### Films that contain titanium: minimum direct gap, electron affinity and ionisation energy

The table below lists the minimum direct gap, electron affinity and ionisation energy of 12 films that contain titanium, all calculated at the PBE level with GPAW.

| crystal | crystal structure | film | minimum direct gap (eV) | electron affinity (eV) | ionisation energy (eV) |
|---|---|---|---|---|---|
| TiO2(100) | P4_2/mnm | 4.6 Å | 3.210 | 4.8 | 7.96 |
| TiSiO4(110) | I4_1md | 8.8 Å | 2.327 | 5.4 | 7.75 |
| TiGeO4(010) | Cmmm | 13.0 Å | 1.373 | 6.4 | 7.74 |
| TiSnO4(110) | I4_1md | 7.1 Å | 2.148 | 5.6 | 7.73 |
| TiWO5(100) | Pmn2_1 | 3.8 Å | 2.695 | 4.2 | 6.94 |
| MgTiO3(001) | C2/m | 5.9 Å | 3.552 | 3.2 | 6.68 |
| Ti2N2O(010) | Cc | 7.7 Å | 1.792 | 4.5 | 6.26 |
| NaLaTi2O6(100) | I-42m | 8.2 Å | 2.315 | 3.9 | 6.21 |
| MgTi2O5(001) | Cmcm | 10.1 Å | 2.584 | 3.9 | 6.12 |
| ZrTiPb2O6(010) | Amm2 | 16.1 Å | 2.514 | 2.9 | 5.31 |
| MgTiCu2O4(010) | C2/m | 7.6 Å | 0.545 | 4.1 | 4.66 |
| TiC(0001) | P6_3/mmc | 4.3 Å | 1.014 | 3.5 | 4.41 |

On the whole, crystals with a higher ionisation energy also have a larger electron affinity, though the tendency is not without exceptions. The tendency does not hold for MgTiO3(001) and MgTiCu2O4(010). Although the ionisation energy of MgTiO3(001) is higher (6.68 eV as against 4.66 eV), its electron affinity of 3.2 eV is smaller than the 4.1 eV of MgTiCu2O4(010).